# On the volume per atom, formation energy and band gap on the k-point mesh of crystals of three elements

For 8 crystals of three elements, volume per atom, formation energy and band gap on the k-point mesh were calculated with PBE+U in VASP and are tabulated below. Gaps under 0.1 eV are given as zero. Unlike the other columns, the mean atomic mass follows from the formula alone.

<table>
<tr><th>crystal</th><th>volume per atom (Å³)</th><th>formation energy (eV/atom)</th><th>gap on the k-point mesh (eV)</th><th>mean atomic mass (u)</th></tr>
<tr><td>ErVO4 (I4_1/amd)</td><td>13.46</td><td>-3.22</td><td>2.98</td><td>47.0</td></tr>
<tr><td>Fe2AgF7 (C2/c)</td><td>14.14</td><td>-2.39</td><td>1.78</td><td>35.3</td></tr>
<tr><td>SrV3O6 (R3m)</td><td>11.06</td><td>-2.28</td><td>0.00</td><td>33.6</td></tr>
<tr><td>FeCuF3 (P2_1/c)</td><td>13.12</td><td>-1.96</td><td>0.95</td><td>35.3</td></tr>
<tr><td>Rb2Co3O4 (C2/c)</td><td>16.04</td><td>-1.35</td><td>1.54</td><td>45.7</td></tr>
<tr><td>Co2SO6 (P4_2/mnm)</td><td>9.12</td><td>-1.16</td><td>0.66</td><td>27.3</td></tr>
<tr><td>GdHoAl6 (P6_3/mmc)</td><td>19.51</td><td>-0.41</td><td>0.00</td><td>60.5</td></tr>
<tr><td>Gd3Ga2Co6 (Im-3m)</td><td>16.25</td><td>-0.28</td><td>0.00</td><td>87.7</td></tr>
</table>

Crystals whose formation energy is higher tend to have a smaller band gap on the k-point mesh. One case against the tendency is Rb2Co3O4 versus SrV3O6: formation energy -1.35 eV/atom against -2.28 eV/atom, but band gap on the k-point mesh 1.54 eV against 0.00 eV, so the band gap on the k-point mesh of Rb2Co3O4 is larger.